## Crystals of four elements: minimum direct gap, volume per atom and formation energy

For 8 crystals of four elements, the minimum direct gap, volume per atom and formation energy were calculated with PBEsol, using VASP, and are given below.

| crystal | minimum direct gap (eV) | volume per atom (Å³) | formation energy (eV/atom) |
|---|---|---|---|
| Zr2CdPbS6 (Pmm2) | 0.662 | 25.6 | −0.9256 |
| YGaBN3 (P3m1) | 1.749 | 11.4 | −0.4995 |
| BaHfSb2O8 (P-3m1) | 2.409 | 17.7 | −2.1176 |
| ScAgPt3O8 (R3m) | 1.182 | 12.4 | −1.0777 |
| Sr8Sb4H2O (I4/mmm) | 0.944 | 28.1 | −1.2459 |
| AlGa2BAs4 (Cm) | 0.582 | 20.3 | −0.1568 |
| HfCd4SiO8 (P2/m) | 1.228 | 12.0 | −1.9281 |
| AlGa2BP4 (Cm) | 1.005 | 17.8 | −0.3144 |

In most cases, a larger minimum direct gap went with a smaller volume per atom. BaHfSb2O8 and HfCd4SiO8 went against this. With a minimum direct gap of 2.409 eV, BaHfSb2O8 exceeded HfCd4SiO8, at 1.228 eV, yet the volume per atom of BaHfSb2O8 was 17.7 Å³ and thus larger than the 12.0 Å³ of HfCd4SiO8. The volume per atom ranged from 11.4 Å³ for YGaBN3 to 28.1 Å³ for Sr8Sb4H2O.